### Crystals of space group P-62m: density and volume per atom from calculation

Using VASP, the density and volume per atom of the 9 crystals of space group P-62m collected in this table were computed with PBE. Unlike the other columns, the mean atomic mass comes from the formula alone, not from the calculations.

| crystal | mean atomic mass (u) | density (g/cm³) | volume per atom (Å³) |
|---|---|---|---|
| Ru5Mo | 100 | 11.8 | 14.1 |
| TiPd2Ge4 | 79 | 4.1 | 32.1 |
| BAs5 | 64 | 5.8 | 18.4 |
| Ni2Cu | 60 | 8.9 | 11.2 |
| Si3Se2 | 48 | 2.7 | 29.5 |
| Be5Ir | 40 | 7.3 | 9.0 |
| Mg5O | 23 | 1.8 | 21.3 |
| Al3H2 | 17 | 1.9 | 14.7 |
| B4N3 | 12 | 1.8 | 11.0 |

Moving to entries with a higher mean atomic mass, one usually finds that the density is higher as well. This does not hold for TiPd2Ge4 compared with Ni2Cu. With a higher mean atomic mass, 79 u versus 60 u, TiPd2Ge4 nonetheless has a lower density, 4.1 g/cm³ versus 8.9 g/cm³. Because density equals the mean atomic mass divided by the volume per atom, TiPd2Ge4 can be less dense than Ni2Cu while having heavier atoms. Each atom of TiPd2Ge4 occupies 32.1 Å³ against 11.2 Å³, and this accounts for the difference.